This memo covers 12 crystals that contain tin. For each, density and effective electron mass were calculated with LAK, using VASP.

```
crystal     structure  density (g/cm³)  electron mass (mₑ)
Cs2SnCl6        Fm-3m              3.6               0.549
K2SnBr6        P4/mnc              3.8               0.488
Si3SnC4         P-43m              4.4               0.460
CsSnF3            R3c              4.5               0.693
HfSnS4           Imma              4.9               0.276
Ba2ZrSnO6      P4/mmm              6.5               0.398
Sn2O3          P2_1/c              6.6               0.868
ZrHfSn2O6        Pmm2              6.8               0.349
Hf2SiSnO8       I-4m2              7.3               0.575
BaTiSnPbO6         Pm              7.3               0.604
TaSn2BiO6         R-3              7.7               1.062
Sn2Bi2O7        Fd-3m              8.3               0.409
```

The density does not follow the effective electron mass in any clear way in this set.